This table covers 6 films that contain silver. For each crystal it gives ionisation energy, band gap and surface energy. The values come from LDA calculations run in CP2K.

```
crystal         crystal structure    film  ionisation energy (eV)  band gap (eV)  surface energy (J/m²)
Ag2O(111)                   Pn-3m   8.1 Å                    5.48          0.544                   0.73
YAgSe2(11-20)                P3m1   4.1 Å                    5.56          1.635                   0.57
AlAgSe2(110)                I-42d   6.3 Å                    5.88          1.226                   0.48
GaAgSe2(110)                I-42d   4.2 Å                    6.06          2.152                   0.40
InAgSe2(11-20)               P3m1   4.3 Å                    5.76          1.670                   0.30
AgBr(11-20)              wurtzite  17.4 Å                    6.26          1.172                   0.09
```

The ionisation energy ranges from 5.48 eV for Ag2O(111) to 6.26 eV for AgBr(11-20). The data show an inverse tendency. A higher ionisation energy generally comes with a lower surface energy. The tendency does not hold for every pair. For AlAgSe2(110), the ionisation energy is higher than for InAgSe2(11-20) (5.88 eV and 5.76 eV), but the surface energy is higher (0.48 J/m² and 0.30 J/m²).